# Calculated minimum direct gaps of crystals that contain oxygen

For 8 crystals that contain oxygen, the minimum direct gaps were calculated with PBE, using Quantum ESPRESSO 7.5. The results are given in the table below. The crystal structures had been relaxed with PBEsol before these calculations. The mean atomic mass is not a result of the calculations, but follows directly from the formula.

```
crystal    structure  minimum direct gap (eV)  mean atomic mass (u)
HfGeO4        P2_1/m                     4.23                  52.5
HfSiN2O           Cc                     3.83                  50.1
ZnSnO3           R32                     1.33                  46.4
HfSiO4         F-43m                     4.77                  45.1
ScAl2BiO6      P-3m1                     2.54                  40.4
YAlO3         I4/mcm                     3.73                  32.8
K2SiO3        Cmc2_1                     4.06                  25.7
SiC2O6          C222                     6.73                  16.5
```

In this set of crystals, the minimum direct gap does not follow the mean atomic mass in any recognizable way. The 4 crystals that contain silicon have a mean minimum direct gap of 4.85 eV, while the others have a mean of 2.96 eV. Of all crystals listed, SiC2O6 has the largest minimum direct gap (6.73 eV), while ZnSnO3 has the smallest (1.33 eV).